Table of minimum direct gaps for crystals that contain sulfur

For 8 crystals that contain sulfur, the table gives the minimum direct gaps as calculated with LDA in CP2K. Before these calculations, the structures had been relaxed with another method, PBEsol. Only the formula is needed for the mean atomic mass, so it does not depend on the calculations. Some of the crystals here exist only on paper, and calculations such as these do not reveal which of them can be made.

| crystal | minimum direct gap (eV) | mean atomic mass (u) |
|---|---|---|
| Zn5Cd5Te8S2 (Cm) | 0.2 | 98.7 |
| In4TeSeS2 (Pm) | 1.0 | 91.2 |
| GaInTeS (Pmn2_1) | 1.0 | 86.1 |
| Ge5Te2Se2S (Cm) | 0.3 | 80.8 |
| Cs2S3 (Cmc2_1) | 1.2 | 72.4 |
| In2Ag2GeS6 (Cc) | 0.6 | 64.6 |
| Zn4SeS3 (Cm) | 1.6 | 54.6 |
| MgS (P6_3mc) | 3.0 | 28.2 |

Of all the crystals listed, MgS has the largest minimum direct gap (3.0 eV) and Zn5Cd5Te8S2 the smallest (0.2 eV). In most cases, a crystal with a higher mean atomic mass has a smaller minimum direct gap. Against this tendency, In4TeSeS2 has a higher mean atomic mass than Ge5Te2Se2S (91.2 u against 80.8 u) and still a larger minimum direct gap (1.0 eV against 0.3 eV). Grouping the crystals helps here: the 4 that contain tellurium have a mean minimum direct gap of 0.6 eV, the rest a mean of 1.6 eV.